For 9 crystals of space group P6_3/mmc that contain silver I calculated the formation energy, density and mean nearest-neighbour distance with PBE, running the calculations in VASP 6.6.1. The results are in the table that follows. Unlike the other columns, the mean atomic mass follows from the formula alone.

| crystal | formation energy (eV/atom) | density (g/cm³) | mean nearest-neighbour distance (Å) | mean atomic mass (u) |
|---|---|---|---|---|
| LiAgF2 | -1.945 | 5.529 | 2.1753 | 38.2 |
| MgAgN | 0.210 | 5.518 | 2.3157 | 48.7 |
| Li2AgP | -0.509 | 4.036 | 2.5218 | 38.2 |
| Al3Ag | 0.169 | 4.237 | 2.6623 | 47.2 |
| InNiAg | 0.147 | 9.142 | 2.7004 | 93.8 |
| Ag2Hg | 0.079 | 11.708 | 2.8333 | 138.8 |
| InAg2 | -0.006 | 9.258 | 2.8372 | 110.2 |
| CdAg2 | 0.033 | 9.040 | 2.8799 | 109.4 |
| GdAgPb | -0.391 | 10.232 | 3.0234 | 157.4 |

As a tendency, the mean atomic mass and the mean nearest-neighbour distance rise together in this table. Compare Ag2Hg with CdAg2. Although Ag2Hg has the higher mean atomic mass, 138.8 u against 109.4 u, its mean nearest-neighbour distance of 2.8333 Å is smaller than that of CdAg2, 2.8799 Å. Of all the crystals here, GdAgPb has the largest mean nearest-neighbour distance (3.0234 Å), while LiAgF2 has the smallest (2.1753 Å).